16 crystals with the Heusler structure were calculated with SevenNet-l3i5 in SevenNet 0.13.0. The table gives their mean nearest-neighbour distance and density. The mean atomic mass is not a calculated result. It follows from the formula.

```
crystal,mean atomic mass (u),mean nearest-neighbour distance (Å),density (g/cm³)
LiY2Ru,71.5,3.02,5.610
Li2LuIn,75.9,2.93,6.486
LiPd2Bi,107.2,2.84,10.070
TaRu2Sn,125.4,2.77,12.718
ScNbRu2,85.0,2.76,8.693
ScTaRu2,107.0,2.76,10.993
MgRh2Sn,87.2,2.75,9.033
LiGa2Pt,85.4,2.68,9.615
LiPt2Ge,117.4,2.64,13.759
MnInNi2,71.8,2.62,8.638
TiAlCu2,50.5,2.61,6.141
AlCo2Mo,60.2,2.55,7.858
Cr2GaCo,58.2,2.52,7.799
GaFe2Co,60.1,2.50,8.327
VAlCo2,48.9,2.49,6.819
MnAlCo2,49.9,2.47,7.171
```

Where the mean nearest-neighbour distance is larger, the mean atomic mass is usually higher too. Counterexample: LiY2Ru, mean nearest-neighbour distance 3.02 Å, mean atomic mass 71.5 u, against LiPt2Ge, mean nearest-neighbour distance 2.64 Å, mean atomic mass 117.4 u. The mean nearest-neighbour distance is larger for LiY2Ru, the mean atomic mass lower.

The mean nearest-neighbour distance barely differs between TaRu2Sn (2.77 Å) and ScNbRu2 (2.76 Å). The mean atomic mass does: 125.4 u against 85.0 u. LiY2Ru has the largest mean nearest-neighbour distance in the table, 3.02 Å, and MnAlCo2 the smallest, 2.47 Å.